**Table of gap between filled and empty levels and maximum atomic spin moment for point defects in crystals that contain selenium**

For 18 point defects in crystals that contain selenium, the table gives gap between filled and empty levels and maximum atomic spin moment as calculated with r2SCAN+rVV10 in the unnamed code. The structures were relaxed beforehand with r2SCAN.

```
crystal      crystal structure                                                defect  gap between filled and empty levels (eV)  max. spin moment of an atom (μB)
Mg2Cd3Se5                I-4m2                            Bi-doped, cell of 50 atoms                                      0.00                               0.3
InCuSe2                  I-42d                                                25% Fe                                      0.00                               2.9
MgMnCr4Se8               F-43m  Se vacancy (next to 3 Cr and 1 Mn), cell of 27 atoms                                      0.00                               4.4
Mg2Cd3Se4S                Imm2   Cd vacancy (next to 1 S and 3 Se), cell of 29 atoms                                      0.00                               0.3
Zn2SeS                    P3m1                            Fe-doped, cell of 32 atoms                                      0.00                               3.4
MgZn6Te2Se5                R3m                            Sb-doped, cell of 42 atoms                                      0.00                               0.4
GeSn2Se5S                    –                     Sb-doped, sheet, cell of 27 atoms                                      0.00                               0.1
Na3SbSeS3                  R3m                            Mo-doped, cell of 32 atoms                                      0.00                               0.6
Ga2Se3                      Cc                            Hg-doped, cell of 50 atoms                                      0.03                               0.3
Cu3PSe4                 Pmn2_1                            Mn-doped, cell of 32 atoms                                      0.06                               4.1
Cu2ZnSnSe4                 I-4                                                20% Cr                                      0.14                               2.9
GaInSe2                      –                     Zn-doped, sheet, cell of 32 atoms                                      0.16                               0.1
Mg2CdSe3                    Cc                             P-doped, cell of 36 atoms                                      0.55                               0.5
SrGa2Te2Se2               Cccm                            Sb-doped, cell of 28 atoms                                      0.65                               0.3
MgCu2SiSe4              Pmn2_1                            Cl-doped, cell of 32 atoms                                      0.67                               0.3
ZnSe               zinc blende            close pair of Fe dopants, cell of 54 atoms                                      0.68                               3.4
MgSe                  wurtzite                             P-doped, cell of 48 atoms                                      0.83                               0.5
MnCdSe2                     Cm                      H interstitial, cell of 33 atoms                                      1.16                               4.3
```

Sorting by gap between filled and empty levels leaves the maximum atomic spin moment without any clear pattern. The gap between filled and empty levels hardly differs between Cl-doped MgCu2SiSe4 (0.67 eV) and ZnSe (close pair of Fe dopants) (0.68 eV), while the maximum atomic spin moment does (0.3 μB against 3.4 μB).